## Exercise: mean nearest-neighbour distance and net spin moment per atom for a set of crystals of space group Imm2

Consider the following 9 crystals of space group Imm2. Their mean nearest-neighbour distance and net spin moment per atom were calculated using VASP 6.6.1 at the PBE level, and the results are given in the table. The mean atomic mass column is obtained from the formula alone, not from the computed results.

| crystal | mean atomic mass (u) | mean nearest-neighbour distance (Å) | net moment per atom (μB) |
|---|---|---|---|
| EuAl2In2 | 87.1 | 2.86 | 1.4 |
| GdZn2AgPt2 | 131.0 | 2.72 | 1.2 |
| LaNdAl2Si2 | 65.5 | 2.71 | 0.6 |
| MnGe3Se2S2 | 61.9 | 2.62 | 0.6 |
| HfVP2 | 72.8 | 2.47 | 0.1 |
| BaMgMnO3 | 44.1 | 2.18 | 0.0 |
| SrCaRu2O6 | 42.6 | 2.08 | 0.4 |
| CrWN2 | 66.0 | 2.07 | 0.4 |
| ZnCdCuO3 | 48.2 | 2.03 | 0.2 |

Crystals with a larger net spin moment per atom tend, on the whole, to have a larger mean nearest-neighbour distance as well. Compare CrWN2 with HfVP2. The net spin moment per atom of CrWN2 is larger (0.4 μB against 0.1 μB), while its mean nearest-neighbour distance is smaller (2.07 Å against 2.47 Å). Looking down the mean nearest-neighbour distance column, the values run from 2.03 Å for ZnCdCuO3 up to 2.86 Å for EuAl2In2.